**Debye temperature, Poisson's ratio and mean nearest-neighbour distance for a set of crystals of two elements**

The table below lists the Debye temperature, Poisson's ratio and mean nearest-neighbour distance of 9 crystals of two elements. All values were calculated with MACE-MPA-0 in MACE.

<table>
<tr><th>crystal</th><th>elastic Debye temperature (K)</th><th>Poisson's ratio</th><th>mean nearest-neighbour distance (Å)</th></tr>
<tr><td>Al2S3 (R-3c)</td><td>527.7</td><td>0.290</td><td>2.3906</td></tr>
<tr><td>GeO2 (I-42d)</td><td>305.7</td><td>0.204</td><td>1.7671</td></tr>
<tr><td>ScPt3 (Cu3Au type)</td><td>299.3</td><td>0.311</td><td>2.8431</td></tr>
<tr><td>Al3Pt (Cu3Au type)</td><td>251.0</td><td>0.413</td><td>2.7529</td></tr>
<tr><td>NdSe (rock salt)</td><td>220.2</td><td>0.325</td><td>2.9891</td></tr>
<tr><td>FeGe2 (P4/mmm)</td><td>392.7</td><td>0.300</td><td>2.4684</td></tr>
<tr><td>Li3Hg (Cu3Au type)</td><td>204.2</td><td>0.290</td><td>2.9245</td></tr>
<tr><td>HfN (zinc blende)</td><td>344.9</td><td>0.323</td><td>2.1013</td></tr>
<tr><td>HfZn2 (cubic Laves)</td><td>310.9</td><td>0.264</td><td>2.7418</td></tr>
</table>

Crystals with a higher Debye temperature tend to have a smaller mean nearest-neighbour distance, though the trend has exceptions. Compare FeGe2 with GeO2. The Debye temperature is 392.7 K for FeGe2 and 305.7 K for GeO2, so FeGe2 has the higher Debye temperature. Even so, its mean nearest-neighbour distance is larger: 2.4684 Å against 1.7671 Å. With a Debye temperature of 305.7 K, GeO2 is close to HfZn2 at 310.9 K. Their mean nearest-neighbour distances are not close, though, at 1.7671 Å and 2.7418 Å.